Using the unnamed code and PBEsol, we calculated the volume per atom and density for 12 crystals of space group Pm-3m, and the table shows the results. The average atomic mass comes from the chemical formula rather than from the calculations.

```
crystal   mean atomic mass (u)  volume per atom (Å³)  density (g/cm³)
K                         39.1                 75.62              0.9
V                         50.9                 14.05              6.0
Ca3SnO                    51.0                 21.77              3.9
Fe                        55.8                 12.63              7.3
Co                        58.9                 12.10              8.1
Se                        79.0                 21.74              6.0
Ce3CoBr3                 102.7                 27.55              6.2
Rh                       102.9                 15.61             10.9
I                        126.9                 38.48              5.5
Au                       197.0                 19.56             16.7
Hg                       200.6                 25.58             13.0
Pb                       207.2                 32.20             10.7
```

- Look down the table and a trend appears: crystals whose density is higher usually have a mean atomic mass that is higher.
- The trend does not hold for Fe and I. With 7.3 g/cm³ against 5.5 g/cm³, Fe is the one whose density is higher, but its mean atomic mass is lower (55.8 u against 126.9 u).
- Despite its heavier atoms, I falls behind Fe in density. Each of its atoms occupies 38.48 Å³, against 12.63 Å³ in Fe, and since density is mean atomic mass divided by volume per atom, this is the whole story.
- Rh and Pb have nearly the same density, 10.9 g/cm³ and 10.7 g/cm³, but clearly different mean atomic masses: 102.9 u against 207.2 u.
- No crystal in the table exceeds the density of Au, at 16.7 g/cm³, and none falls below that of K, at 0.9 g/cm³.